Calculated formation energy, mean nearest-neighbour distance and minimum optical phonon frequency of crystals that contain boron

Using PET-MAD-S 1.6 in UPET 0.3.1, the formation energy, mean nearest-neighbour distance and minimum optical phonon frequency were calculated for 9 crystals that contain boron, and these values make up the table below.

```
crystal,formation energy (eV/atom),mean nearest-neighbour distance (Å),min. optical phonon at Γ (cm⁻¹)
Ga2BSb2As (I-4m2),0.41,2.4711,-104
ScB2 (P6/mmm),-0.93,2.0502,423
AlInBP3 (Cm),-0.32,2.1552,104
AlBSb2 (R3m),0.23,2.3920,66
In2B2AsP3 (Pmm2),-0.01,2.1827,68
GaBP2 (Ima2),-0.26,2.0833,98
Ga2InB2As5 (I-4m2),-0.08,2.2884,60
Al2InB3N6 (Cm),-0.78,1.6582,134
Al3B2Sb3As2 (R3m),0.06,2.3667,42
```

The two ends of the range of minimum optical phonon frequency are ScB2, with the highest minimum optical phonon frequency of 423 cm⁻¹, and Ga2BSb2As, with the lowest minimum optical phonon frequency of -104 cm⁻¹. In most cases, the crystals with a higher minimum optical phonon frequency are the ones whose mean nearest-neighbour distance is smaller, so the two properties tend to change in opposite directions. ScB2 does not follow this trend, however: its minimum optical phonon frequency is higher than that of Al2InB3N6 (423 cm⁻¹ against 134 cm⁻¹), yet its mean nearest-neighbour distance, 2.0502 Å, is larger than the 1.6582 Å of Al2InB3N6. A mean minimum optical phonon frequency of 16 cm⁻¹ is found for the 4 crystals that contain arsenic, against 165 cm⁻¹ for all the others.

One thing to keep in mind when reading the table is that negative frequencies are really imaginary ones, so a structure that has them is not stable as it stands. It should be kept in mind that calculations of this kind do not show whether all of these crystals can actually be made, and some of them exist only on paper.